## Table: Fermi velocity and density of states near the Fermi level of crystals of the NiAs type

For 9 crystals of the NiAs type, the Fermi velocity and density of states near the Fermi level were calculated with SCAN using VASP 6.6.1. The results are tabulated below. Geometry: relaxed with PBE prior to the calculations recorded here. Unlike the other columns, the mean atomic mass followed directly from the formula.

```
crystal,mean Fermi velocity (×10⁵ m/s),DOS within 0.2 eV of the Fermi level (states/eV per atom),mean atomic mass (u)
YTe,3.907,0.7,108.25
PdGe,8.771,0.4,89.53
ScTe,3.131,0.8,86.28
FeAs,2.711,1.0,65.38
VSe,3.982,0.2,64.96
MnAs,5.556,0.4,64.93
TiAs,2.821,0.8,61.39
TcN,5.569,0.6,55.50
MoN,7.212,0.5,54.98
```

The Fermi velocity ranged from 2.711 ×10⁵ m/s for FeAs up to 8.771 ×10⁵ m/s for PdGe. Crystals with a higher density of states near the Fermi level mostly had a lower Fermi velocity. One case ran the other way: MoN, with the higher density of states near the Fermi level (0.5 states/eV per atom against 0.2 states/eV per atom for VSe), had a Fermi velocity of 7.212 ×10⁵ m/s, higher than the 3.982 ×10⁵ m/s of VSe.